Table of minimum direct gaps for crystals that contain oxygen

For 9 crystals that contain oxygen, the minimum direct gaps were calculated with PBE+D3 using ABINIT, and the results are collected below. Before these calculations, all structures had been relaxed with PBE. Keep in mind that the mean atomic mass comes straight from the formula, not from the calculations.

```
crystal       structure  mean atomic mass (u)  minimum direct gap (eV)
SiO2             P3_121                 20.03                      5.9
ZnAl2O4          spinel                 26.19                      3.8
SiGeO4            P-3m1                 27.45                      3.7
SiGe3N4O2            P1                 33.40                      3.1
NaHO               Cmcm                 13.33                      2.9
CsAu3O2           P-3m1                125.97                      2.0
GaAgO2         P6_3/mmc                 52.40                      1.6
CeSO       half-Heusler                 62.73                      1.2
CeTeO      half-Heusler                 94.57                      0.7
```

As a rule, the mean atomic mass goes down as the minimum direct gap goes up, though not in every case. ZnAl2O4 does not fit this tendency. Its minimum direct gap is larger than that of NaHO (3.8 eV against 2.9 eV), yet its mean atomic mass is higher (26.19 u against 13.33 u). The same break in the trend shows up for CsAu3O2 and CeSO. Although CsAu3O2 has the larger minimum direct gap of the two (2.0 eV versus 1.2 eV), its mean atomic mass (125.97 u) is higher than that of CeSO (62.73 u). The 3 crystals that contain silicon have a mean minimum direct gap of 4.2 eV, the others one of 2.0 eV. Of all the crystals listed, SiO2 comes out with the largest minimum direct gap (5.9 eV), while CeTeO has the smallest (0.7 eV).